Crystals of space group Pm-3m: longitudinal speed of sound and density

This table holds calculated longitudinal speed of sound and density for 7 crystals of space group Pm-3m. The method is PET-MAD-S 1.6, and the program is UPET 0.3.1.

```
crystal   longitudinal speed of sound (km/s)  density (g/cm³)
S                                       5.63             3.12
Sn3PbF8                                 4.25             5.96
Sn4TeSe3                                3.58             6.05
Sc3CdC                                  6.46             4.64
Sr3SbN                                  4.62             4.77
In4SeS3                                 3.93             5.69
ScAl3N4                                11.15             4.13
```

The density ranges from 3.12 g/cm³ for S up to 6.05 g/cm³ for Sn4TeSe3. Crystals with a higher density mostly have a lower longitudinal speed of sound. Sn3PbF8 and In4SeS3 go against this. Sn3PbF8 has the higher density, 5.96 g/cm³ to 5.69 g/cm³, while its longitudinal speed of sound of 4.25 km/s is higher than the 3.93 km/s of In4SeS3.